For 7 crystals of space group Fm-3m I calculated the density, refractive index, mean nearest-neighbour distance and formation energy with LDA, using the unnamed plane-wave code, and collected the results in the table below.

| crystal | density (g/cm³) | long-wavelength refractive index | mean nearest-neighbour distance (Å) | formation energy (eV/atom) |
|---|---|---|---|---|
| CaSiF6 | 2.6 | 1.373 | 1.7453 | -3.756 |
| CaSnF6 | 3.2 | 1.399 | 1.9866 | -3.251 |
| CaHfF6 | 3.8 | 1.413 | 2.0103 | -4.047 |
| CaZrF6 | 2.8 | 1.421 | 2.0201 | -4.030 |
| CaTiF6 | 2.5 | 1.482 | 1.8949 | -3.849 |
| Rb2TeCl6 | 3.5 | 1.962 | 2.7378 | -1.489 |
| Rb2TeBr6 | 4.6 | 2.202 | 2.9032 | -1.343 |

As a rough rule, crystals with a larger mean nearest-neighbour distance here also tend to have a higher density, though not in every case. CaZrF6 and CaSnF6 go against the trend. The mean nearest-neighbour distance is larger for CaZrF6 (2.0201 Å versus 1.9866 Å), but the density of CaZrF6 (2.8 g/cm³) is lower than that of CaSnF6 (3.2 g/cm³). A clean example is CaTiF6 2.5 g/cm³, CaZrF6 2.8 g/cm³, CaHfF6 3.8 g/cm³: one element runs down its group and the density increases steadily.